### Computed defect formation energy, maximum shift of a host atom and outward shift of the neighbours across point defects in crystals that contain arsenic

For 14 point defects in crystals that contain arsenic, the defect formation energy, maximum shift of a host atom and outward shift of the neighbours shown below come from calculations with PET-OMat-S, run in UPET.

```
crystal,crystal structure,defect,defect formation energy (eV),max. shift of a host atom (Å),mean outward shift of neighbours (Å)
AlGa2As2P,Imm2,"Al-on-Ga antisite, cell of 30 atoms",-0.3,0.010,-0.008
Sr2As,I4/mmm,"Sr vacancy (9-fold site), cell of 29 atoms",-0.3,0.319,0.075
Ga3AlAs4,P-43m,"Ga-on-Al antisite, cell of 64 atoms",0.3,0.009,0.009
Ta2Nb2AsP3,Cm,"As-on-P antisite (site 2 of 3), cell of 24 atoms",0.8,0.052,0.046
AlB3As2P2,R3m,"Al vacancy, cell of 31 atoms",1.7,0.345,-0.268
In2AsP,Pm,"In-on-P antisite (site 2 of 3), cell of 24 atoms",2.0,0.219,0.189
In5Sb2AsP2,R3m,"P vacancy (site 2 of 2), cell of 29 atoms",2.0,0.512,-0.044
In5As2P3,Imm2,"P vacancy (site 2 of 2), cell of 29 atoms",2.1,0.216,-0.143
In2AsN,R3m,"In vacancy (3-fold site), −2% biaxial strain in the (0001) plane, cell of 27 atoms",2.2,0.417,0.413
AlInAsP,Pmm2,"As vacancy, cell of 31 atoms",2.5,0.520,-0.060
Al5AsP4,Imm2,"P-on-Al antisite (next to 2 As and 2 P), cell of 30 atoms",2.7,0.063,0.042
GaAlAs2,P3m1,"Al vacancy (site 3 of 3), cell of 35 atoms",3.7,0.257,-0.132
Ga3AsP2,I-4m2,"Ga vacancy (next to 4 P), cell of 29 atoms",4.0,0.108,-0.107
TaNbAsP,Cm,"P vacancy (site 1 of 2), cell of 23 atoms",4.2,0.054,0.014
```

Set side by side, the defect formation energies and outward shifts of the neighbours in the table do not follow each other in any obvious way. The defects are taken as neutral, with energies for atoms exchanged with the pure elements.